# Calculated maximum shift of a host atom, defect formation energy and maximum gap near the Fermi level for aluminium interstitials

For 9 aluminium interstitials I have put together the maximum shift of a host atom, defect formation energy and maximum gap near the Fermi level below. None of these numbers are measured. They come from PBEsol calculations run in the unnamed code.

```
crystal,crystal structure,defect,max. shift of a host atom (Å),defect formation energy (eV),max. gap near the Fermi level (eV)
AlN,wurtzite,"Al interstitial, +1% biaxial strain in the (0001) plane, cell of 37 atoms",1.415,9.637,1.8
Al2GaIn2P5,R3m,"Al interstitial, cell of 31 atoms",2.259,2.585,1.0
Al2Ga4P5N,C2,"Al interstitial, cell of 37 atoms",0.374,2.471,0.5
MnZnAl4Te8,C2,"Al interstitial, cell of 29 atoms",0.371,1.552,0.3
AlGaPN,Pmn2_1,"Al interstitial, cell of 33 atoms",1.618,2.348,0.3
AlP,wurtzite,"Al interstitial, cell of 37 atoms",0.102,2.957,0.6
AlGaIn2N4,P2_1,"Al interstitial, cell of 33 atoms",1.430,4.215,0.6
Al4As3P,Amm2,"Al interstitial, cell of 65 atoms",0.215,2.862,0.5
AlIn5N6,P3m1,"Al interstitial, cell of 37 atoms",1.925,2.255,0.3
```

The Al interstitial in Al2GaIn2P5 has the largest maximum shift of a host atom in the table, at 2.259 Å. The smallest maximum shift of a host atom belongs to the Al interstitial in AlP, at 0.102 Å. The maximum shift of a host atom does not follow the defect formation energy in any obvious way in this set. The 3 crystals that contain indium have a mean maximum shift of a host atom of 1.871 Å, the others one of 0.682 Å.